### Calculated minimum direct gaps of crystals of three elements

We calculated the minimum direct gaps of 10 crystals of three elements with r2SCAN+D3(BJ)-ATM as implemented in the unnamed plane-wave code, and the table that follows reports the values obtained. As a preliminary step, the crystal structures had been relaxed with r2SCAN, and these structures were then used unchanged. Unlike the other columns, the mean atomic mass was not calculated but derived from the formula of each crystal.

| crystal | structure | mean atomic mass (u) | minimum direct gap (eV) |
|---|---|---|---|
| K2GeF6 | P-3m1 | 29.4 | 7.29 |
| K2TiF6 | P-3m1 | 26.7 | 5.48 |
| Si5GeN8 | I-4 | 23.2 | 4.47 |
| Ge2SiN4 | Cc | 32.8 | 3.28 |
| HfTi3O8 | C222 | 37.5 | 2.68 |
| Ba4Se3S5 | P1 | 78.9 | 1.52 |
| ZnCdSe2 | P3m1 | 83.9 | 1.24 |
| VAg3O4 | I-42m | 54.8 | 1.12 |
| Mg4Se3S5 | P1 | 41.2 | 0.76 |
| Al2In3As5 | R3m | 77.3 | 0.72 |

The minimum direct gap spans a range from 0.72 eV for Al2In3As5 up to 7.29 eV for K2GeF6. On the whole, the minimum direct gap is smaller where the mean atomic mass is higher, even if not every pair of crystals follows this pattern. Not all crystals follow the trend, as Ba4Se3S5 and Mg4Se3S5 show. The mean atomic mass is higher for Ba4Se3S5 (78.9 u versus 41.2 u), but the minimum direct gap of Ba4Se3S5, 1.52 eV, is larger than that of Mg4Se3S5, 0.76 eV. The 3 crystals that contain germanium have a mean minimum direct gap of 5.01 eV, while the remaining crystals average 1.93 eV.